**Computed density and volume per atom for crystals that contain silicon**

For 13 crystals that contain silicon, the density and volume per atom have been calculated with PET-MAD-S 1.6, using UPET. The results are collected in the table below. It should be stated that the mean atomic mass follows from the formula alone and is not a calculated quantity.

| crystal | density (g/cm³) | mean atomic mass (u) | volume per atom (Å³) |
|---|---|---|---|
| W3Si4Ge2 (Fmm2) | 10.735 | 89.90 | 13.91 |
| TiW2Si5Ge (I4mm) | 8.428 | 69.84 | 13.76 |
| Ta2Si2Ge3C (Cmm2) | 8.123 | 81.00 | 16.56 |
| CoPd3Si4 (Pm) | 7.330 | 61.32 | 13.89 |
| Mn5Si3 (P6_3/mcm) | 6.845 | 44.87 | 10.88 |
| Ca2AuPd3Si4 (C222) | 6.652 | 70.87 | 17.69 |
| ZrSi2PbO8 (Pmmm) | 6.178 | 40.22 | 10.81 |
| NbVSi2 (Pmmm) | 5.759 | 50.00 | 14.42 |
| Si3Ge5Sn2 (C2) | 4.737 | 68.48 | 24.01 |
| Si4GePb (Imm2) | 4.589 | 65.36 | 23.65 |
| Si7SnC8 (P3m1) | 3.860 | 25.71 | 11.06 |
| Si3GeC2 (P3m1) | 3.815 | 30.15 | 13.12 |
| Si7Ge (P3m1) | 2.727 | 33.65 | 20.49 |

Among all entries, the density is highest for W3Si4Ge2, with 10.735 g/cm³, and lowest for Si7Ge, with 2.727 g/cm³. The table shows a tendency for mean atomic mass and density to increase together, though not without exceptions. One departure from the trend concerns Si3Ge5Sn2 and Mn5Si3. With a mean atomic mass of 68.48 u, Si3Ge5Sn2 lies above Mn5Si3 at 44.87 u, but its density, 4.737 g/cm³, is lower than that of Mn5Si3, 6.845 g/cm³. The lower density of Si3Ge5Sn2 relative to Mn5Si3, despite its heavier atoms, is explained by its volume per atom of 24.01 Å³, compared with 10.88 Å³ for Mn5Si3. For TiW2Si5Ge and Si3Ge5Sn2, the mean atomic masses agree closely, at 69.84 u and 68.48 u, whereas the densities, 8.428 g/cm³ and 4.737 g/cm³, are clearly distinct.